Below are the elastic constant C12 and lattice parameter a of 9 crystals of space group R3. None of these numbers are measured. They come from r2SCAN+rVV10 calculations done in the unnamed code.

| crystal | C12 (GPa) | a (Å) |
|---|---|---|
| YSc2AlO6 | 163 | 5.30 |
| YScAl2O6 | 160 | 5.19 |
| MgZnGe2O6 | 160 | 4.94 |
| MgHf2ZnO6 | 158 | 5.31 |
| MgZnSn2O6 | 147 | 5.27 |
| SnSb2O6 | 74 | 5.59 |
| PbSb2O6 | 37 | 5.61 |
| Mo3Te5Se | 30 | 6.13 |
| Hf3Te5Se | 17 | 6.82 |

If you compare lattice parameters a and elastic constants C12, the crystals with the larger lattice parameters a mostly have the lower elastic constants C12. An example that does not fit is YSc2AlO6 against YScAl2O6: 5.30 Å against 5.19 Å in lattice parameter a, but 163 GPa against 160 GPa in elastic constant C12, so the elastic constant C12 of YSc2AlO6 is higher.